**Results for crystals of two elements: band gaps**

Using GPAW at the HSE06@PBE level, we calculated the band gaps of 8 crystals of two elements. The values are listed below. Before these calculations, all structures were relaxed using rVV10. Unlike the other columns, the mean atomic mass was not calculated. It is fixed by the formula of each crystal.

```
crystal  structure  band gap (eV)  mean atomic mass (u)
GeTe     rock salt          0.757                 100.1
Sb2Se3        Pnma          1.269                  96.1
MoCl3         C2/m          2.724                  50.6
GaN       P6_3/mmc          2.301                  41.9
GeSe          Pnma          1.396                  75.8
MoSe2          R3m          1.268                  84.6
WSe2      P6_3/mmc          1.389                 113.9
SnSe          Cmcm          0.799                  98.8
```

On the whole, the mean atomic mass is lower where the band gap is larger. The trend does not hold everywhere. Compare WSe2 and MoSe2, with a band gap of 1.389 eV and 1.268 eV respectively. Although WSe2 has the larger band gap, its mean atomic mass of 113.9 u is higher than the 84.6 u found for MoSe2.